**Crystals of space group I4/mmm compared by density and volume per atom**

This table holds calculated values of density and volume per atom for 12 crystals of space group I4/mmm. The calculations used PBE and were run in the unnamed plane-wave code. No calculation was needed for the mean atomic mass, which follows from the formula.

```
crystal   density (g/cm³)  volume per atom (Å³)  mean atomic mass (u)
CsAs2                5.38                  29.1                 94.25
Ge2As                6.15                  19.8                 73.39
Hf2SnTe2             8.71                  27.9                146.18
Ta                  16.60                  18.1                180.95
Yb                   8.06                  35.6                173.05
SiGe3Sn2             4.96                  27.0                 80.57
Sn3PbSe4             6.42                  28.4                109.90
CdW2                14.96                  17.8                160.03
Ga2InP3              5.15                  18.7                 57.86
NaSe3                4.98                  21.7                 64.98
Y2Hf                 6.88                  28.7                118.77
Sr3Sc                2.85                  44.8                 76.95
```

The density spans from 2.85 g/cm³ for Sr3Sc to 16.60 g/cm³ for Ta. The table shows a tendency for the mean atomic mass to rise along with the density. Compare Ga2InP3 and Sr3Sc: the density is 5.15 g/cm³ for Ga2InP3 and 2.85 g/cm³ for Sr3Sc, while the mean atomic mass is 57.86 u and 76.95 u. Against the tendency, the mean atomic mass of Ga2InP3 is lower. A volume per atom of 44.8 Å³ for Sr3Sc, against 18.7 Å³ for Ga2InP3, explains why Sr3Sc is the less dense crystal even though its atoms are heavier.